Calculations with PBEsol+SOC in VASP gave the density of states near the Fermi level, volume per atom and density shown here. The set covers 6 crystals that contain tin. Mean atomic mass comes from the formula, not from the calculations.

```
crystal      structure  DOS within 0.2 eV of the Fermi level (states/eV per atom)  volume per atom (Å³)  density (g/cm³)  mean atomic mass (u)
LuAuSn    half-Heusler                                                      0.082                23.395             11.6                 163.5
CoCuAgSn          Pmmm                                                      0.644                14.488             10.0                  87.3
Ni3Sn         P6_3/mmc                                                      0.584                12.440              9.8                  73.7
GeSn             I-4m2                                                      0.426                22.714              7.0                  95.7
Sn2C      antifluorite                                                      0.276                20.398              6.8                  83.1
Ge3Sn            P-4m2                                                      0.058                25.946              5.4                  84.1
```

A larger volume per atom usually goes with a lower density of states near the Fermi level in this table. CoCuAgSn goes against this. Its volume per atom is larger than that of Ni3Sn (14.488 Å³ against 12.440 Å³). Yet its density of states near the Fermi level is higher (0.644 states/eV per atom against 0.584 states/eV per atom). The volume per atom spans from 12.440 Å³ for Ni3Sn to 25.946 Å³ for Ge3Sn.